Table of elastic constant C12, volume per atom and elastic constant C44 for crystals of space group R32

The table lists 13 crystals of space group R32. For each, it gives the elastic constant C12, volume per atom and elastic constant C44. The values were calculated with PET-OMat-S in UPET 0.3.1.

| crystal | C12 (GPa) | volume per atom (Å³) | C44 (GPa) |
|---|---|---|---|
| Ti3Al2Mo3 | 106 | 15.830 | 74.20 |
| Au5Bi | 93 | 19.888 | 26.38 |
| Ta3P2C | 144 | 14.614 | 127.20 |
| Ag2Au3Bi | 76 | 19.929 | 31.30 |
| Fe3Au3O8 | 112 | 12.964 | 49.08 |
| Ag3Au2Bi | 75 | 19.971 | 21.74 |
| V2Ga3As3 | 119 | 16.934 | 42.45 |
| VGaO3 | 170 | 10.440 | 71.49 |
| W3P2C | 176 | 13.310 | 177.75 |
| SiO2 | 30 | 16.399 | 41.36 |
| TaW2N3 | 205 | 10.591 | 135.39 |
| Mo3PC2 | 172 | 11.841 | 163.09 |
| Ag5Bi | 59 | 20.034 | 21.71 |

The elastic constant C44 was highest for W3P2C (177.75 GPa) and lowest for Ag5Bi (21.71 GPa). A higher elastic constant C12 generally went with a higher elastic constant C44. This was a tendency, not a strict rule. Compare Au5Bi with SiO2. The elastic constant C12 of Au5Bi was 93 GPa, that of SiO2 was 30 GPa. The elastic constant C44 came to 26.38 GPa and 41.36 GPa. So the elastic constant C44 of Au5Bi was lower, against the tendency. Likewise, V2Ga3As3 did not follow the pattern when set against Ti3Al2Mo3. Its elastic constant C12 was higher: 119 GPa compared with 106 GPa. Its elastic constant C44 was nevertheless lower: 42.45 GPa compared with 74.20 GPa. Compare VGaO3 with Mo3PC2. Their elastic constant C12 values were close, 170 GPa and 172 GPa. Their elastic constant C44 values, 71.49 GPa and 163.09 GPa, were clearly apart. Among the crystals that contain carbon, 3 in all, the elastic constant C44 averaged 156.01 GPa. The remaining crystals averaged 51.51 GPa.